# A table of crystals of space group P4/mmm with their elastic constant C44 and volume per atom

Here are 18 crystals of space group P4/mmm together with their elastic constant C44 and volume per atom. These values are calculated, not measured: the method is PET-OMAD-S, and the program is UPET 0.3.1. These calculations say nothing about whether each crystal can be made, and a few exist only on paper.

| crystal | C44 (GPa) | volume per atom (Å³) |
|---|---|---|
| Cs2AgSbI6 | 5.83 | 42.12 |
| Rb3I2Br | 5.44 | 38.72 |
| NaSc2HgTe4 | 13.64 | 26.43 |
| Mg2CdSbCl3 | 23.23 | 24.16 |
| CaHfCd2Sn4 | 29.46 | 23.06 |
| Y2InPdGe4 | 19.35 | 19.34 |
| Li2PbSbN | 11.51 | 17.81 |
| Li2Mg3As2S | 23.26 | 17.71 |
| Ta3Nb | 23.47 | 17.64 |
| AgAu | 44.50 | 16.75 |
| TiTaMo2 | 21.24 | 15.84 |
| Ta2NbRu3 | 67.83 | 15.57 |
| TiTaVAl5 | 95.84 | 15.35 |
| CdCu2Ag | 64.63 | 14.68 |
| IrRu | 286.25 | 13.69 |
| Al3NiCu2 | 85.02 | 12.46 |
| Al2CoRu | 128.84 | 12.27 |
| ZrTaC2 | 125.80 | 11.70 |

If we sort by volume per atom, Cs2AgSbI6 comes out on top with 42.12 Å³ and ZrTaC2 ends up last with 11.70 Å³. Comparing the columns, crystals with a higher elastic constant C44 mostly have a smaller volume per atom. An exception appears with CaHfCd2Sn4 and TiTaMo2. Although CaHfCd2Sn4 has the higher elastic constant C44 (29.46 GPa against 21.24 GPa), its volume per atom of 23.06 Å³ is larger than the 15.84 Å³ of TiTaMo2. Mg2CdSbCl3 and Li2PbSbN also go against the tendency. The elastic constant C44 of Mg2CdSbCl3 is higher (23.23 GPa versus 11.51 GPa), and still the volume per atom of Mg2CdSbCl3, at 24.16 Å³, is larger than that of Li2PbSbN, at 17.81 Å³. The 3 crystals that contain antimony have a mean volume per atom of 28.03 Å³. For the others, the mean is 18.08 Å³.